# Table: gap between filled and empty levels and defect formation energy for point defects in crystals that contain calcium

All values below come from PBE calculations in GPAW 26.7.0 and give the gap between filled and empty levels and defect formation energy of 8 point defects in crystals that contain calcium.

```
crystal,crystal structure,defect,gap between filled and empty levels (eV),defect formation energy (eV)
Ca2ZrHfS6,R3,"Ca interstitial, cell of 31 atoms",0.1,-1.70
CaMgH4,P2_1/m,"H vacancy (site 3 of 4), cell of 23 atoms",0.5,1.27
CaAgP,P-62m,"P vacancy (next to 6 Ag and 3 Ca), cell of 26 atoms",0.0,2.00
CaSO4,F-43m,"O vacancy, cell of 23 atoms",4.2,2.97
CaF2,fluorite,"O interstitial, cell of 25 atoms",3.5,3.39
Ca4Al6O13,I-43m,"O vacancy (4-fold site), cell of 45 atoms",1.5,5.80
Sr2CaO3,P-3m1,"O vacancy (next to 6 Sr), −2.4% biaxial strain in the (0001) plane, cell of 23 atoms",0.3,6.54
SrCaBr4,R-3m,"Ca vacancy, cell of 23 atoms",0.0,7.58
```

The defect formation energy ranges from −1.70 eV for the Ca interstitial in Ca2ZrHfS6 to 7.58 eV for the Ca vacancy in SrCaBr4. The gap between filled and empty levels and the defect formation energy show no clear relation here. Crystals that contain oxygen (3 in the table) average 5.10 eV in defect formation energy, against 2.51 eV for the others. Each defect is neutral. Atoms removed or added are exchanged with the pure elements.